Take 9 crystals of space group Pmn2_1 that contain oxygen. Their band gaps, as listed below, were obtained from r2SCAN calculations in Quantum ESPRESSO. One point on the geometry. The structures come from an earlier relaxation with PBEsol. The mean atomic mass needs no calculation of this kind. You can read it off the formula.

```
crystal   band gap (eV)  mean atomic mass (u)
Li3VO4              4.5                    17
ZnBeO2              3.0                    27
KLaC2O6             4.6                    30
KLaSiCO6            4.4                    31
BeCdO2              1.3                    38
YTi2AuO6            1.5                    48
RuSO                1.7                    50
TaNbO5              2.5                    51
RhIrO4              0.0                    60
```

KLaC2O6 has the largest band gap here, 4.6 eV. RhIrO4 has the smallest, 0.0 eV. Put the band gap next to the mean atomic mass. Where the band gap is larger, the mean atomic mass is mostly lower. Not every pair follows this. For TaNbO5, the band gap is 2.5 eV, above the 1.3 eV of BeCdO2. But the mean atomic mass of TaNbO5 is 51 u, which is higher than the 38 u of BeCdO2.